**Results for crystals that contain vanadium: density, effective electron mass and mean nearest-neighbour distance**

The table lists the density, effective electron mass and mean nearest-neighbour distance of 6 crystals that contain vanadium. All values were calculated with r2SCAN in VASP.

| crystal | structure | density (g/cm³) | electron mass (mₑ) | mean nearest-neighbour distance (Å) |
|---|---|---|---|---|
| Li6VBr2Cl6 | Fm-3m | 2.728 | 1.545 | 2.555 |
| Cs2LiVS4 | Fddd | 3.002 | 1.645 | 2.539 |
| LuVS4 | I4_1/amd | 4.230 | 0.602 | 2.235 |
| Ba2VInO6 | Fm-3m | 6.647 | 2.237 | 2.118 |
| Rb3VO8 | I-42m | 3.788 | 3.951 | 1.835 |
| BiVO4 | I4_1/amd | 6.240 | 1.309 | 1.829 |

The density ranges from 2.728 g/cm³ for Li6VBr2Cl6 to 6.647 g/cm³ for Ba2VInO6. The table shows a tendency. A larger mean nearest-neighbour distance usually comes with a lower density. Compare LuVS4 with Rb3VO8. LuVS4 has the larger mean nearest-neighbour distance of the two, 2.235 Å against 1.835 Å. Its density is still higher, 4.230 g/cm³ against 3.788 g/cm³. This pair is an exception.